## Net spin moment per atom and Fermi velocity for a set of crystals of three elements

Here are 6 crystals of three elements with their net spin moment per atom and Fermi velocity, all calculated with PBEsol in GPAW 26.7.0. Before these calculations, LDA serves to relax the crystal structures.

```
crystal  structure  net moment per atom (μB)  mean Fermi velocity (×10⁵ m/s)
MnZnTe2      P-4m2                     1.235                            2.60
MnZnTe2        R3m                     1.216                            2.26
MnSiSb2       P3m1                     0.840                            4.23
MnFe2Si    Heusler                     0.752                            1.34
ZnCoO2        P3m1                     0.714                            1.32
MnCoNi2       C2/m                     0.235                            2.25
```

The Fermi velocity is highest for MnSiSb2, at 4.23 ×10⁵ m/s, and lowest for ZnCoO2, at 1.32 ×10⁵ m/s. As a rule, though not a strict one, a crystal with a higher Fermi velocity also has a larger net spin moment per atom. MnSiSb2 and MnZnTe2 (P-4m2) go against this: MnSiSb2 has the higher Fermi velocity (4.23 ×10⁵ m/s against 2.60 ×10⁵ m/s), yet its net spin moment per atom is smaller, 0.840 μB against 1.235 μB. Compare MnZnTe2 (R3m) and MnCoNi2. Their Fermi velocity is nearly equal, 2.26 ×10⁵ m/s against 2.25 ×10⁵ m/s, yet the net spin moment per atom is 1.216 μB for the one and 0.235 μB for the other.